**Calculated mean nearest-neighbour distance and net spin moment per atom of films with (100) faces**

Below we give the mean nearest-neighbour distance and net spin moment per atom for 10 films with (100) faces, as calculated with PBEsol in VASP 6.6.1.

\begin{tabular}{lrrrr}
\hline
crystal & crystal structure & film & mean nearest-neighbour distance (Å) & net moment per atom (μB) \\
\hline
NaFe2Sb2(100) & I4/mmm & 5.2 Å & 2.602 & 0.9 \\
FeBiI(100) & Pmn2\_1 & 9.3 Å & 2.541 & 0.6 \\
EuPd2Si2(100) & I4/mmm & 4.2 Å & 2.500 & 1.4 \\
MnAlGe(100) & P4/nmm & 5.8 Å & 2.481 & 0.8 \\
MnFeGe4(100) & I422 & 8.8 Å & 2.396 & 0.5 \\
CoNi4(100) & C2/m & 3.5 Å & 2.361 & 0.9 \\
CoRuSiGe(100) & P2\_1 & 13.9 Å & 2.328 & 0.1 \\
Ru3W3S2O10(100) & – & 10 Å, S at the surface & 1.971 & 0.1 \\
ErTaO4(100) & I-4m2 & 4.0 Å & 1.955 & 0.5 \\
V5S2O8(100) & – & 11 Å, S at the surface & 1.899 & 0.3 \\
\hline
\end{tabular}

Of all entries, NaFe2Sb2(100) shows the largest mean nearest-neighbour distance, at 2.602 Å, while V5S2O8(100) shows the smallest mean nearest-neighbour distance, at 1.899 Å. A larger mean nearest-neighbour distance mostly goes with a larger net spin moment per atom in this set.

FeBiI(100) and CoNi4(100) illustrate a departure: the mean nearest-neighbour distance is 2.541 Å for FeBiI(100) and 2.361 Å for CoNi4(100), but the net spin moment per atom of FeBiI(100) (0.6 μB) is smaller than that of CoNi4(100) (0.9 μB). Although the mean nearest-neighbour distance of EuPd2Si2(100) (2.500 Å) is close to that of MnAlGe(100) (2.481 Å), their net spin moment per atom differs clearly, at 1.4 μB and 0.8 μB.